## Calculated mean nearest-neighbour distance and degree of spin polarisation near the Fermi level for crystals that contain manganese

Calculations with r2SCAN in VASP gave the mean nearest-neighbour distance and degree of spin polarisation near the Fermi level of the 9 crystals that contain manganese listed here.

```
crystal	structure	mean nearest-neighbour distance (Å)	degree of spin polarisation (%)
Mn3PdN	Pm-3m	2.166	67
MnBiO3	R3m	2.012	100
MnCo2Pb	Heusler	2.634	26
MnFeBi2O6	R-3	2.037	55
MnCd	CsCl type	2.873	41
MnAl2	fluorite	2.579	11
Mn4Al5Ni	P4/mmm	2.589	26
MnGaNi2	Heusler	2.498	50
MnPd2Sn	Heusler	2.769	9
```

The table showed a tendency for crystals of larger mean nearest-neighbour distance to have a lower degree of spin polarisation near the Fermi level. Compared with MnAl2, MnCd had a larger mean nearest-neighbour distance, 2.873 Å against 2.579 Å, but a higher degree of spin polarisation near the Fermi level, 41 % against 11 %, contrary to the tendency.